Surface energy and mean nearest-neighbour distance of films that contain gallium

We calculated the surface energy and mean nearest-neighbour distance of 11 films that contain gallium with PET-OMAD-S+D3(BJ) in UPET 0.3.1. The results are collected in the table below.

```
crystal             crystal structure    film  surface energy (J/m²)  mean nearest-neighbour distance (Å)
GaInN2(11-20)                    R-3m   7.9 Å                  2.193                                 2.09
AlGaInN3(11-20)                  P3m1   6.5 Å                  2.001                                 1.89
ScGaN2(100)                    Pmn2_1  10.0 Å                  1.855                                 1.93
GaAlP2(11-20)                    P3m1   7.6 Å                  1.154                                 2.32
Al3Ga2As3P2(11-20)                R3m   7.9 Å                  1.074                                 2.37
Al2GaP3(11-20)                   P3m1   3.9 Å                  1.067                                 2.29
Al2GaAs3(11-20)                  P3m1  10.1 Å                  1.019                                 2.42
GaP(11-20)                   wurtzite   3.8 Å                  0.973                                 2.29
Ga5As3P2(100)                    Imm2   3.9 Å                  0.882                                 2.33
GaAlSb2(11-20)                    R3m  13.0 Å                  0.821                                 2.62
AlGa2Sb3(100)                   I-4m2   4.4 Å                  0.720                                 2.61
```

Of all crystals in the table, GaAlSb2(11-20) has the largest mean nearest-neighbour distance and AlGaInN3(11-20) the smallest. In general, the surface energy is lower where the mean nearest-neighbour distance is larger, although there are exceptions. Al3Ga2As3P2(11-20) and GaP(11-20) do not follow this tendency. Al3Ga2As3P2(11-20) has the larger mean nearest-neighbour distance (2.37 Å against 2.29 Å), but its surface energy is higher (1.074 J/m² against 0.973 J/m²). The tendency also fails for Al2GaAs3(11-20) and Ga5As3P2(100). Al2GaAs3(11-20) has the larger mean nearest-neighbour distance of the two (2.42 Å and 2.33 Å), yet the surface energy of Al2GaAs3(11-20), 1.019 J/m², is higher than the 0.882 J/m² of Ga5As3P2(100).